# Overview of the calculated distance to the site's neighbours and substitution energy of boron-doped crystals

Listed below are the distance to the site's neighbours and substitution energy of 6 boron-doped crystals, as calculated with PET-OMAD-S+D3(BJ) in UPET.

```
crystal,crystal structure,defect,mean distance to neighbours (Å),substitution energy (eV)
Al2GaN3,P3m1,"B-doped, cell of 48 atoms",1.66,0.23
Si7Ge6C,R3,"B-doped, cell of 28 atoms",2.07,0.37
C,–,"B-doped, sheet, cell of 54 atoms",1.49,0.87
Si5SnC6,R3,"B-doped, cell of 24 atoms",1.99,1.31
SiC,Cmc2_1,"B-doped, +2% biaxial strain in the (11-20) plane, cell of 32 atoms",1.94,1.80
GeC,P3m1,"B-doped, cell of 30 atoms",1.73,0.86
```

The distance to the site's neighbours is largest for B-doped Si7Ge6C (2.07 Å) and smallest for B-doped C (1.49 Å). The substitution energy and the distance to the site's neighbours do not appear to be related in any systematic way here. When the table is divided into the 3 crystals that contain silicon and the others, mean distances to the site's neighbours of 2.00 Å and 1.63 Å are found, respectively.

The defects are treated as neutral, and their energies refer to atoms exchanged with the pure elements.